**Calculated band gap, ionisation energy and electron affinity for films that contain aluminium**

The table below contains 12 films that contain aluminium. For each of them it gives the band gap, ionisation energy and electron affinity, which were calculated with PBEsol using GPAW 26.7.0. Before these calculations, all structures were relaxed with a different method, PBE.

| crystal | crystal structure | film | band gap (eV) | ionisation energy (eV) | electron affinity (eV) |
|---|---|---|---|---|---|
| AlGaO3(0001) | R-3 | 8.9 Å | 3.5 | 6.539 | 3.1 |
| AlAuC2N4(010) | C2/m | 6.3 Å | 3.4 | 5.929 | 2.5 |
| Al2AsP(11-20) | P3m1 | 7.9 Å | 1.8 | 5.694 | 3.9 |
| GaAl3N4(11-20) | P3m1 | 4.7 Å | 1.8 | 5.469 | 3.7 |
| Al2GaAs3(100) | – | 10 Å, As at the surface | 0.8 | 5.239 | 4.5 |
| Al2Ga2AsN3(010) | Cm | 6.8 Å | 1.3 | 5.202 | 3.9 |
| AlBPN(11-20) | P3m1 | 7.9 Å | 1.7 | 5.200 | 3.5 |
| AlGaInAs3(010) | Cm | 8.3 Å | 1.2 | 5.128 | 3.9 |
| AlInSbN3(100) | – | 10 Å, Sb at the surface | 1.8 | 5.031 | 3.2 |
| AlSb(110) | zinc blende | 17.6 Å | 0.7 | 4.869 | 4.2 |
| InAlSb2(11-20) | R3m | 9.1 Å | 0.8 | 4.803 | 4.0 |
| ScAlN2(110) | P4/mmm | 8.7 Å | 1.3 | 3.738 | 2.4 |

Of all crystals in the table, AlGaO3(0001) has the largest band gap (3.5 eV) and AlSb(110) the smallest (0.7 eV). Crystals with a larger electron affinity mostly have a smaller band gap, though not in every case. Al2AsP(11-20) and ScAlN2(110) go against this tendency. The electron affinity of Al2AsP(11-20) (3.9 eV) is larger than that of ScAlN2(110) (2.4 eV), yet its band gap (1.8 eV) is larger than the band gap of ScAlN2(110) (1.3 eV).